Worked example: defect formation energy, outward shift of the neighbours and maximum shift of a host atom of point defects in crystals that contain aluminium

The table holds calculated defect formation energy, outward shift of the neighbours and maximum shift of a host atom for 9 point defects in crystals that contain aluminium. The method was PBEsol, and the program was VASP 6.6.1.

```
crystal,crystal structure,defect,defect formation energy (eV),mean outward shift of neighbours (Å),max. shift of a host atom (Å)
GaAlP2,P3m1,"P vacancy (site 6 of 6), cell of 35 atoms",3.4,-0.2,0.31
AlInAs2,P-4m2,"Al-on-In antisite, cell of 32 atoms",-0.5,-0.1,0.14
AlBN2,P3m1,"N-on-Al antisite, cell of 36 atoms",6.2,-0.1,0.27
Al8Cu2PtRu,C222,"Al vacancy (next to 11 Al, 2 Cu, 1 Pt and 1 Ru), cell of 35 atoms",1.7,0.0,0.26
AlGa2As2P,Imm2,"Al-on-Ga antisite, cell of 30 atoms",-0.3,0.0,0.01
Ti2AlCu,Pmmm,"Ti-on-Al antisite, cell of 32 atoms",1.1,0.0,0.04
ScAl3O6,P-3m1,"Sc-on-Al antisite (5-fold site), cell of 40 atoms",-0.1,0.1,0.13
Al3InSb4,Amm2,"Sb-on-Al antisite (site 2 of 2), cell of 32 atoms",1.5,0.3,0.28
VAlC2,R3m,"V vacancy, cell of 27 atoms",8.2,0.4,0.73
```

As a rule, the defect formation energy is higher in the crystals whose maximum shift of a host atom is larger. The rule is not strict. Not every pair follows the trend. Take the Al-on-In antisite in AlInAs2 and the Ti-on-Al antisite in Ti2AlCu, with a maximum shift of a host atom of 0.14 Å and 0.04 Å. The defect formation energy values are −0.5 eV and 1.1 eV. So the defect formation energy of the Al-on-In antisite in AlInAs2 is lower, against the trend. The V vacancy in VAlC2 has the largest maximum shift of a host atom in the table, 0.73 Å. The smallest maximum shift of a host atom belongs to the Al-on-Ga antisite in AlGa2As2P, with 0.01 Å. The defect energies are for neutral defects. Atoms that are added or removed are exchanged with the pure elements.